The following table gives calculated values for the outward shift of the neighbours and maximum atomic spin moment of 9 point defects in crystals that contain bromine. The calculations were carried out in GPAW 26.7.0 with PBE.

\begin{tabular}{lrrrr}
\hline
crystal & crystal structure & defect & mean outward shift of neighbours (Å) & max. spin moment of an atom (μB) \\
\hline
LiCrAsBr & P3m1 & As vacancy, cell of 35 atoms & 0.2 & 3.338 \\
K2PtBr4 & P4/mmm & Pt-on-Br antisite, +2.4\% biaxial strain in the (001) plane, cell of 28 atoms & -0.1 & 0.589 \\
SrBr2 & Pnma & Br-on-Sr antisite, cell of 24 atoms & 0.1 & 0.241 \\
CsAlBr4 & Pnma & Br vacancy (site 2 of 3), cell of 23 atoms & -0.2 & 0.219 \\
CdBr2 & – & Cd vacancy, sheet, cell of 35 atoms & 0.1 & 0.139 \\
NaBiBr2F2 & P4mm & Na vacancy, +2\% biaxial strain in the (001) plane, cell of 23 atoms & 0.1 & 0.129 \\
NaLiBrCl & R3m & Li vacancy, cell of 27 atoms & 0.1 & 0.120 \\
Na2BrCl & R-3m & Cl vacancy, cell of 27 atoms & 0.0 & 0.013 \\
LiBr & rock salt & Br vacancy, cell of 53 atoms & 0.0 & 0.012 \\
\hline
\end{tabular}

Among these crystals, the maximum atomic spin moment is largest for the As vacancy in LiCrAsBr and smallest for the Br vacancy in LiBr, with values of 3.338 μB and 0.012 μB respectively. For the crystals listed, outward shift of the neighbours and maximum atomic spin moment appear to be unrelated.